**Calculated electron affinity and minimum direct gap of films that contain silicon**

In this table, 14 films that contain silicon appear with their electron affinity and minimum direct gap. None of the numbers were measured. All were calculated with HSE06@PBE in GPAW. The geometries come from an earlier relaxation with r2SCAN.

| crystal | crystal structure | film | electron affinity (eV) | minimum direct gap (eV) |
|---|---|---|---|---|
| Si5Sn(11-20) | P3m1 | 4.0 Å, H-capped | 2.71 | 2.75 |
| Si2N2O(110) | Cmc2_1 | 9.4 Å | 2.47 | 5.39 |
| Si3Sn(100) | C2/m | 13.2 Å, H-capped | 3.51 | 1.47 |
| SiGe3(010) | Imm2 | 13.1 Å, H-capped | 3.48 | 1.04 |
| Si3Ge(11-20) | R3m | 3.9 Å, H-capped | 2.59 | 2.85 |
| SiGeO4(001) | P2/c | 7.0 Å | 3.73 | 4.80 |
| SiSn(11-20) | wurtzite | 6.3 Å, H-capped | 2.82 | 2.93 |
| MgSiN2(010) | Pna2_1 | 6.5 Å | 2.32 | 4.35 |
| SiC(10-10) | P6_3mc | 8.0 Å, H-capped | 1.84 | 3.77 |
| SiO2(110) | C222_1 | 13.2 Å | 3.94 | 3.71 |
| SnSiO4(110) | C222_1 | 10.2 Å | 5.36 | 4.58 |
| MgSiO3(0001) | R-3 | 4.6 Å | 1.06 | 4.80 |
| HfSiC2(11-20) | P3m1 | 10.1 Å | 2.10 | 2.04 |
| Si4GeSn(010) | Imm2 | 12.0 Å, H-capped | 3.36 | 1.04 |

Sorting the entries by electron affinity does not put them in any recognisable order of minimum direct gap. Averaged over the 5 crystals that contain oxygen, the minimum direct gap is 4.66 eV, against 2.47 eV for the rest.